Band gaps of crystals that contain oxygen

We calculated the band gaps of 11 crystals that contain oxygen. The method was r2SCAN. The calculations ran in Quantum ESPRESSO. The structures used here come from an earlier relaxation with PBEsol. Note the difference between the columns. The mean atomic mass follows from the formula, not from the calculations. Whether all of these crystals can be made is not answered by such calculations. Some of them have only been studied on paper.

```
crystal    structure  band gap (eV)  mean atomic mass (u)
Li2MnO2F          Cc          0.424                    20
MgTi4O8         R-3m          0.000                    26
TiZnO3          Imma          2.445                    32
BaMoP2O8       P-3m1          0.000                    35
NiO         P4_2/mmc          0.000                    37
LaYAl2O6       I-42m          4.191                    38
MoO2        P4_2/mnm          0.000                    43
BaTiO3          P4mm          2.350                    47
Li2TaOsO6         R3          0.477                    48
BaSrO2        P4/mmm          2.614                    64
MgHg3O4           Pm          0.000                    86
```

Compare the band gap with the mean atomic mass. No clear pattern appears.